## Worked example: volume per atom and band gap of crystals that contain aluminium

Consider the following 10 crystals that contain aluminium. Their volume per atom and band gap were calculated using SIESTA 5.4.2 at the optB88-vdW level, and the results are given in the table. We should add that the mean atomic mass comes from the formula of each crystal rather than from the calculations.

| crystal | volume per atom (Å³) | mean atomic mass (u) | band gap (eV) |
|---|---|---|---|
| AlGa2As3 (P3m1) | 24.10 | 65 | 0.313 |
| AlIn5As4N2 (Pmm2) | 23.39 | 77 | 0.000 |
| Al3InP4 (P-43m) | 22.47 | 40 | 1.805 |
| Al2Au (antifluorite) | 19.06 | 84 | 0.000 |
| AlPt (CsCl type) | 15.06 | 111 | 0.000 |
| TiAlCu2 (P4mm) | 13.92 | 50 | 0.000 |
| AlBPN (P3m1) | 11.83 | 21 | 1.504 |
| AlAgW2O8 (P2/c) | 11.80 | 53 | 2.157 |
| Ga3AlN4 (Cm) | 11.58 | 37 | 2.231 |
| Zn2AlPN4 (I-4) | 10.71 | 31 | 3.055 |

If we group together the 3 crystals that contain phosphorus, their band gaps average 2.121 eV. The other crystals average 0.672 eV. The mean atomic mass and the band gap broadly move in opposite directions: the crystals with a higher mean atomic mass are, for the most part, those with a smaller band gap. Compare AlGa2As3 with TiAlCu2. The mean atomic mass of AlGa2As3 is higher (65 u against 50 u), while its band gap is larger (0.313 eV against 0.000 eV). Likewise, AlAgW2O8 has a higher mean atomic mass than AlBPN (53 u and 21 u respectively), while its band gap is larger (2.157 eV and 1.504 eV). It should be borne in mind that such calculations cannot tell us whether every one of these crystals can be made. Some exist only on paper.